### The mean nearest-neighbour distance, work function and surface energy of films that contain silicon

What follows is a table of 7 films that contain silicon with their mean nearest-neighbour distance, work function and surface energy, each value calculated with PBEsol in the unnamed code.

| crystal | crystal structure | film | mean nearest-neighbour distance (Å) | work function (eV) | surface energy (J/m²) |
|---|---|---|---|---|---|
| PtSi(110) | Pnma | 4.5 Å | 2.342 | 5.08 | 1.7 |
| NiSi2(311) | fluorite | 9.8 Å | 2.286 | 5.01 | 1.6 |
| Si2Ge3C(11-20) | P3m1 | 7.4 Å | 2.166 | 4.64 | 1.0 |
| WMoSi2Ge2(010) | Amm2 | 4.6 Å | 2.530 | 4.49 | 2.1 |
| ThOsSi3(100) | I4mm | 12.6 Å | 2.498 | 4.21 | 1.7 |
| TiSi(110) | Pnma | 9.5 Å | 2.438 | 4.11 | 2.1 |
| BaPtSi3(100) | I4mm | 8.8 Å | 2.593 | 3.71 | 1.0 |

Of all the crystals in the table, PtSi(110) has the largest work function, at 5.08 eV, while BaPtSi3(100) has the smallest, at 3.71 eV. The mean nearest-neighbour distance tends to move opposite to the work function, in the sense that crystals whose work function is larger mostly have a smaller mean nearest-neighbour distance. PtSi(110) and Si2Ge3C(11-20) go against the trend. With a work function of 5.08 eV, PtSi(110) lies above Si2Ge3C(11-20) at 4.64 eV, while its mean nearest-neighbour distance is larger, at 2.342 Å against 2.166 Å.